### Computed ionisation energy, electron affinity and band gap for films with (110) faces that contain nitrogen

For 6 films with (110) faces that contain nitrogen, we calculate the ionisation energy, electron affinity and band gap with WC, running the calculations in Quantum ESPRESSO, and collect the results in the table below. The structures come from an earlier relaxation with PBE.

```
crystal	crystal structure	film	ionisation energy (eV)	electron affinity (eV)	band gap (eV)
NaLiSi4N6(110)	–	9 Å, Na at the surface	4.28	1.174	3.1
LiSi2N3(110)	–	9 Å, Li at the surface	5.54	1.945	3.6
LiCuSi4N6(110)	–	9 Å, Cu at the surface	5.33	2.764	2.6
LiAgSi4N6(110)	–	9 Å, Ag at the surface	4.73	2.841	1.9
GaN(110)	zinc blende	11.3 Å	5.78	4.422	1.4
InN(110)	zinc blende	8.9 Å	5.24	4.822	0.4
```

The band gap ranges from 0.4 eV for InN(110) up to 3.6 eV for LiSi2N3(110). The table shows an opposing tendency: a larger electron affinity usually goes with a smaller band gap. The trend does not hold for LiSi2N3(110) and NaLiSi4N6(110). The electron affinity of LiSi2N3(110) (1.945 eV) exceeds that of NaLiSi4N6(110) (1.174 eV), while the band gap of LiSi2N3(110) (3.6 eV) is larger than the 3.1 eV of NaLiSi4N6(110).